Lattice parameters a in crystals of space group P3m1 that contain carbon

Here we compare lattice parameters a for 16 crystals of space group P3m1 that contain carbon. The values come from calculations with rev-vdW-DF2, run in Quantum ESPRESSO. The formula fixes the mean atomic mass. It is not an output of the calculations.

| crystal | a (Å) | mean atomic mass (u) |
|---|---|---|
| Pb2Te5SeC | 4.164 | 127 |
| GeSn3C2 | 3.792 | 75 |
| GeSn4C3 | 3.708 | 73 |
| SnPbSeC | 3.705 | 104 |
| SnPbCS | 3.674 | 92 |
| Ta3Ge2Pb3C4 | 3.491 | 113 |
| Ta2Si4Ge3C3 | 3.318 | 61 |
| TaGeSnC | 3.287 | 96 |
| Ge5SnC2 | 3.286 | 63 |
| SiSnPbC | 3.286 | 92 |
| SiPb7C8 | 3.280 | 98 |
| SiGe5C2 | 3.234 | 52 |
| ZrSiSnC | 3.226 | 63 |
| Si6GePb2C7 | 3.219 | 46 |
| Si5Ge3PbC3 | 3.166 | 50 |
| HfSi3Ge2C2 | 3.099 | 54 |

As a rule, a higher mean atomic mass goes with a larger lattice parameter a. Some crystals may not follow it. Not every crystal fits. SiPb7C8 has a higher mean atomic mass than GeSn4C3 (98 u against 73 u), but a smaller lattice parameter a (3.280 Å against 3.708 Å). This is not the only exception. Ta3Ge2Pb3C4 has a higher mean atomic mass than GeSn3C2, at 113 u against 75 u. But the lattice parameter a of Ta3Ge2Pb3C4 is smaller than that of GeSn3C2: 3.491 Å compared with 3.792 Å. The 8 crystals that contain silicon have a mean lattice parameter a of 3.228 Å. The others average 3.638 Å. At the top of the range is Pb2Te5SeC, with the largest lattice parameter a: 4.164 Å. At the bottom is HfSi3Ge2C2, with 3.099 Å.